### Crystals of space group I-4 that contain nitrogen: elastic constant C12 and lattice parameter c

For 6 crystals of space group I-4 that contain nitrogen, the elastic constant C12 and lattice parameter c were calculated with SevenNet-l3i5+D3(BJ). The calculations were run in SevenNet, and the results are collected in the table. Mean atomic masses are taken from the formulas and are not results of the calculations.

| crystal | C12 (GPa) | mean atomic mass (u) | c (Å) |
|---|---|---|---|
| HfGe5N8 | 237.72 | 47 | 6.962 |
| Ge5SnN8 | 144.70 | 42 | 7.017 |
| GaIn4N5 | 101.70 | 60 | 4.924 |
| GaNO4 | 19.04 | 25 | 6.536 |
| AlNO4 | 10.42 | 17 | 6.567 |
| BNO4 | -27.16 | 15 | 6.117 |

In general, the elastic constant C12 is higher where the mean atomic mass is higher. An exception is found for GaIn4N5 and HfGe5N8: the mean atomic mass of GaIn4N5 is higher (60 u against 47 u), yet its elastic constant C12 is lower (101.70 GPa against 237.72 GPa).